**Crystals of space group P3m1 compared by density and mean nearest-neighbour distance**

For 7 crystals of space group P3m1, density and mean nearest-neighbour distance were computed using PBE in Quantum ESPRESSO, and the results are collected below. Unlike the other columns, the mean atomic mass needs no calculation, only the formula.

```
crystal,density (g/cm³),mean nearest-neighbour distance (Å),mean atomic mass (u)
TiTaNbC3,9.1,2.208,59.63
Cu7SiGe,8.1,2.478,60.62
HfVAlC,7.8,2.298,67.11
Zn2CdHgO4,7.1,2.049,63.47
TiNbVN3,6.6,2.133,38.96
TiMoC2,6.6,2.178,41.96
YGa2N3,5.4,2.012,45.06
```

Of all entries, Cu7SiGe has the largest mean nearest-neighbour distance (2.478 Å) and YGa2N3 the smallest (2.012 Å). Crystals with a higher density mostly have a larger mean nearest-neighbour distance as well, though not in every case. Zn2CdHgO4 and TiMoC2 go against this: Zn2CdHgO4 has the higher density (7.1 g/cm³ against 6.6 g/cm³), yet its mean nearest-neighbour distance is smaller, 2.049 Å against 2.178 Å.